Results for crystals that contain oxygen: band gaps

For 10 crystals that contain oxygen, the band gaps were calculated with optB86b-vdW, using VASP, and are collected in the table below. All crystal structures had first been relaxed with r2SCAN, and the calculations start from these. Unlike the other columns, the mean atomic mass comes from the formula alone and was not calculated.

| crystal | structure | band gap (eV) | mean atomic mass (u) |
|---|---|---|---|
| Al2O3 | Cmcm | 4.79 | 20.4 |
| TiO2 | rutile | 1.83 | 26.6 |
| Fe2O3 | R-3c | 0.00 | 31.9 |
| LiSbO3 | R-3 | 3.14 | 35.3 |
| LaMnO3 | Pnma | 0.00 | 48.4 |
| HfNb3O8 | R-3m | 0.00 | 48.8 |
| CaPtO3 | Cmcm | 1.20 | 56.6 |
| Ta2O5 | C2/c | 3.18 | 63.1 |
| PbO2 | rutile | 0.00 | 79.7 |
| HfPbO3 | Amm2 | 2.67 | 86.7 |

The band gap of LiSbO3 (3.14 eV) is close to that of Ta2O5 (3.18 eV). Their mean atomic mass, however, differs clearly, at 35.3 u against 63.1 u. Sorting the crystals by band gap leaves the mean atomic mass without any clear order, so the two appear unrelated in this set.